Change in volume per atom and density of states near the Fermi level for tantalum-doped crystals, as calculated

Calculations with HSE06 in the unnamed plane-wave code give the change in volume per atom and density of states near the Fermi level for the 16 tantalum-doped crystals in the table below.

| crystal | crystal structure | defect | change in volume (%) | DOS within 0.4 eV of the Fermi level (states/eV per atom) |
|---|---|---|---|---|
| Zr6In2Co | P-62m | Ta-doped, cell of 27 atoms | −1.098 | 0.816 |
| TiIr3 | Cu3Au type | Ta-doped, cell of 32 atoms | 0.515 | 0.488 |
| Ti3AlC | Pm-3m | Ta-doped, cell of 40 atoms | 0.345 | 0.459 |
| ZrNi2Si2 | I4/mmm | Ta-doped, cell of 25 atoms | −1.433 | 0.388 |
| TiCr2 | cubic Laves | Ta-doped, cell of 24 atoms | 0.447 | 0.377 |
| AuSn | NiAs type | Ta-doped, cell of 32 atoms | −1.015 | 0.348 |
| Ti2Rh | I4/mmm | Ta-doped, cell of 27 atoms | 0.568 | 0.342 |
| HfNi2Si2 | I4/mmm | Ta-doped, cell of 45 atoms | −0.659 | 0.337 |
| BaSi2 | CdI2 type | Ta-doped, cell of 27 atoms | −2.478 | 0.308 |
| MoN | P6_3/mmc | Ta-doped, cell of 32 atoms | 0.583 | 0.285 |
| Au5Sn | R32 | Ta-doped, cell of 24 atoms | 0.014 | 0.280 |
| Zr5Ga2C3 | R-3m | Ta-doped, cell of 30 atoms | −1.242 | 0.238 |
| WB2 | P6_3/mmc | Ta-doped, cell of 48 atoms | 0.351 | 0.215 |
| Hf4BiAsP2 | P-6m2 | Ta-doped, cell of 32 atoms | −0.682 | 0.198 |
| BaNb4O6 | P4/mmm | Ta-doped, cell of 33 atoms | −0.002 | 0.159 |
| Ba2Nb5O9 | P4/mmm | Ta-doped, cell of 32 atoms | −0.055 | 0.118 |

The density of states near the Fermi level is highest for Ta-doped Zr6In2Co, at 0.816 states/eV per atom, and lowest for Ta-doped Ba2Nb5O9, at 0.118 states/eV per atom. We find no clear connection between the density of states near the Fermi level and the change in volume per atom of these crystals.